Below are 12 point defects in crystals that contain silicon. For each, gap between filled and empty levels and defect formation energy were computed with PBE in Quantum ESPRESSO.

```
crystal	crystal structure	defect	gap between filled and empty levels (eV)	defect formation energy (eV)
SiSn7	P-43m	Sn-on-Si antisite, cell of 32 atoms	0.00	0.013
SiGeSn2	R3m	Si-on-Ge antisite, cell of 28 atoms	0.00	0.244
Si4GeSnN8	R3m	N vacancy (next to 3 Si and 1 Sn), cell of 27 atoms	0.00	2.642
Si2Sn	Imm2	Sn vacancy, cell of 29 atoms	0.00	3.223
SiGe	Pmm2	Ge vacancy (next to 1 Ge and 3 Si), cell of 31 atoms	0.00	3.394
Si3Ge	P2/m	Si vacancy (next to 4 Si), cell of 31 atoms	0.00	3.509
Si7Ge	P-43m	Si vacancy (next to 4 Si), cell of 31 atoms	0.00	3.522
Si4GeC5	R3m	Si-on-C antisite (site 3 of 5), cell of 40 atoms	0.13	3.988
SiC	P6_3mc	C vacancy (site 1 of 2), cell of 31 atoms	0.06	4.153
SiGeO4	Cmmm	O vacancy (next to 2 Ge and 1 Si), cell of 47 atoms	2.75	4.167
Si5PbC6	P3m1	C vacancy (site 5 of 6), cell of 35 atoms	0.00	4.242
ScTaSi2O8	I-4m2	O vacancy (site 1 of 2), cell of 35 atoms	1.96	5.459
```

Gap between filled and empty levels and defect formation energy go together, as a rule. A larger gap between filled and empty levels mostly comes with a higher defect formation energy. The Si-on-C antisite in Si4GeC5 breaks the tendency. With 0.13 eV, its gap between filled and empty levels is larger than the 0.00 eV of the C vacancy in Si5PbC6. Its defect formation energy of 3.988 eV is lower than the 4.242 eV of the C vacancy in Si5PbC6. The energies are for neutral defects, with atoms exchanged with the pure elements.